# Ionisation energy, electron affinity and minimum direct gap computed for films with (11-20) faces

Listed below are the ionisation energy, electron affinity and minimum direct gap of 6 films with (11-20) faces. All values were calculated with PW91 using Quantum ESPRESSO. All structures had been relaxed with PBE before the values were calculated.

```
crystal          crystal structure             film  ionisation energy (eV)  electron affinity (eV)  minimum direct gap (eV)
CsKBr2(11-20)                 R-3m            5.0 Å                     5.7                   1.668                      4.0
Mg2AsI(11-20)                  R3m            4.5 Å                     5.3                   3.381                      2.1
NaBiTeSe(11-20)                R3m            8.7 Å                     4.9                   3.557                      1.5
Si5Ge(11-20)                  P3m1  7.8 Å, H-capped                     4.8                   3.534                      1.3
Cd2AsCl(11-20)                P3m1            9.0 Å                     5.2                   4.425                      0.8
In2PN(11-20)                  P3m1            7.8 Å                     5.3                   4.659                      0.7
```

Where the electron affinity is larger, the minimum direct gap is usually smaller. NaBiTeSe(11-20) does not follow this tendency. Compared with Si5Ge(11-20), it has the larger electron affinity (3.557 eV against 3.534 eV), but the larger minimum direct gap (1.5 eV against 1.3 eV). A minimum direct gap of 4.0 eV is calculated for CsKBr2(11-20), the largest value in the table. The smallest, 0.7 eV, belongs to In2PN(11-20).